**Calculated band gap, volume per atom, formation energy and effective electron mass of crystals that contain silicon**

Calculations were carried out with VASP 6.6.1 at the PBEsol level for 9 crystals that contain silicon. The band gap, volume per atom, formation energy and effective electron mass obtained are listed below.

```
crystal,band gap (eV),volume per atom (Å³),formation energy (eV/atom),electron mass (mₑ)
SiSn (zinc blende),0.461,26.97,0.14,0.13
SiAs2O7 (P2_1/c),2.348,10.71,-1.58,0.44
Si2SnC3 (I-4m2),1.045,12.01,0.16,0.30
HfSi3C4 (R3m),1.249,11.61,-0.11,0.70
MnCdCu4Si2Se8 (Pm),0.500,21.53,-0.33,0.08
K4SiSnO6 (P2_1/m),2.749,15.76,-1.97,0.44
Si3Ge2PbC6 (P31m),1.660,11.95,0.31,0.40
SiGeSn2O8 (Pmmn),1.606,10.40,-1.95,0.23
Si4GeSn3C8 (R3m),0.838,12.55,0.32,0.32
```

Crystals with a larger effective electron mass tend to have a larger band gap as well. Not every pair fits. For HfSi3C4 the effective electron mass is 0.70 mₑ and the band gap is 1.249 eV. For Si3Ge2PbC6 they are 0.40 mₑ and 1.660 eV. The band gap of HfSi3C4 is smaller, although its effective electron mass is larger.

The mean effective electron mass is 0.43 mₑ for the 4 crystals that contain carbon and 0.26 mₑ for those that do not. The effective electron mass ranges from 0.08 mₑ for MnCdCu4Si2Se8 to 0.70 mₑ for HfSi3C4.